## Films that contain arsenic and their calculated mean nearest-neighbour distance, band gap and ionisation energy

Listed below are mean nearest-neighbour distance, band gap and ionisation energy for 10 films that contain arsenic. None of the values is measured, since all come from PBEsol calculations in GPAW.

| crystal | crystal structure | film | mean nearest-neighbour distance (Å) | band gap (eV) | ionisation energy (eV) |
|---|---|---|---|---|---|
| ZnGeAs2(11-20) | R3m | 8.0 Å | 2.39 | 0.20 | 4.88 |
| AlIn2As3(100) | I-4m2 | 6.3 Å | 2.55 | 0.23 | 5.01 |
| NaZnAs(100) | P4/nmm | 4.1 Å | 2.57 | 0.49 | 3.27 |
| InAs(110) | – | 11 Å, As at the surface | 2.62 | 0.63 | 4.88 |
| Tl3AsSe3(11-20) | R3m | 14.7 Å | 2.68 | 0.81 | 4.64 |
| ScAlAsP(100) | Pmn2_1 | 6.1 Å | 2.41 | 0.83 | 4.76 |
| Ga4As3P(010) | Cm | 8.0 Å | 2.40 | 0.99 | 5.09 |
| ScAlIn2As4(11-20) | P3m1 | 8.4 Å | 2.54 | 1.21 | 5.21 |
| Al5As2P3(100) | Imm2 | 7.9 Å | 2.36 | 1.23 | 5.62 |
| NaAsF6(001) | – | 8 Å, F at the surface | 1.82 | 5.28 | 9.84 |

At 5.28 eV, the band gap of NaAsF6(001) is the largest in the set. At 0.20 eV, that of ZnGeAs2(11-20) is the smallest. Crystals with a higher ionisation energy tend to have a larger band gap. A counterexample is found in AlIn2As3(100) and Tl3AsSe3(11-20). With 5.01 eV against 4.64 eV, AlIn2As3(100) has the higher ionisation energy. With 0.23 eV against 0.81 eV, its band gap is still smaller than that of Tl3AsSe3(11-20). The tendency also fails for ZnGeAs2(11-20) and NaZnAs(100). Of the two, ZnGeAs2(11-20) has the higher ionisation energy, at 4.88 eV, while NaZnAs(100) has 3.27 eV. The band gap of ZnGeAs2(11-20), at 0.20 eV, is smaller than that of NaZnAs(100), at 0.49 eV.